We run r2SCAN calculations in the unnamed plane-wave code on 14 point defects in crystals that contain magnesium and collect their maximum atomic spin moment and gap between filled and empty levels in the table below. We take the crystal structures as relaxed beforehand with PBEsol, and compute everything here on top of them.

\begin{tabular}{lrrrr}
\hline
crystal & crystal structure & defect & max. spin moment of an atom (μB) & gap between filled and empty levels (eV) \\
\hline
MgCoGeO4 & Imma & O vacancy (next to 1 Co, 1 Ge and 2 Mg), cell of 27 atoms & 2.43 & 1.002 \\
MgZn4O5 & C2/m & Ni-doped, cell of 30 atoms & 1.64 & 1.972 \\
Mg4ZnO5 & C2/m & Cu-doped, cell of 50 atoms & 0.67 & 0.834 \\
MgSiN2 & Pna2\_1 & Si vacancy, cell of 31 atoms & 0.56 & 0.362 \\
Mg3Zn2HgO6 & C2 & N-doped, cell of 36 atoms & 0.51 & 0.780 \\
MgTiGeO5 & Amm2 & Ag-doped, cell of 48 atoms & 0.45 & 0.792 \\
MgF2 & P4\_2/mnm & Mg vacancy, cell of 23 atoms & 0.44 & 0.000 \\
Mg3Al2N4 & C2/c & Al vacancy, cell of 35 atoms & 0.34 & 0.000 \\
MgZnO2 & Pmc2\_1 & Ag-doped, cell of 32 atoms & 0.33 & 0.000 \\
MgHfTiO5 & Amm2 & Ta-doped, cell of 48 atoms & 0.30 & 0.195 \\
MgGa2GeN4 & I-4 & Mg-on-Ge antisite, cell of 32 atoms & 0.29 & 0.000 \\
Mg3Zn2O5 & R-3m & Mg vacancy (site 1 of 2), cell of 39 atoms & 0.22 & 0.000 \\
Mg2HfSiO6 & R3 & Mg-on-Si antisite, cell of 40 atoms & 0.17 & 0.000 \\
Mg2SnS3 & P-3m1 & Br-doped, cell of 54 atoms & 0.07 & 0.184 \\
\hline
\end{tabular}

When the maximum atomic spin moment goes up, the gap between filled and empty levels mostly goes up with it. The Mg vacancy in MgF2 breaks this: its maximum atomic spin moment is 0.44 μB against 0.07 μB for Br-doped Mg2SnS3, so it has the larger maximum atomic spin moment, yet its gap between filled and empty levels of 0.000 eV is smaller than the 0.184 eV of Br-doped Mg2SnS3. The same thing happens with the Si vacancy in MgSiN2 and Ag-doped MgTiGeO5. Going from Ag-doped MgTiGeO5 to the Si vacancy in MgSiN2, the maximum atomic spin moment rises from 0.45 μB to 0.56 μB, and still the gap between filled and empty levels of the Si vacancy in MgSiN2, at 0.362 eV, is smaller than the 0.792 eV of Ag-doped MgTiGeO5.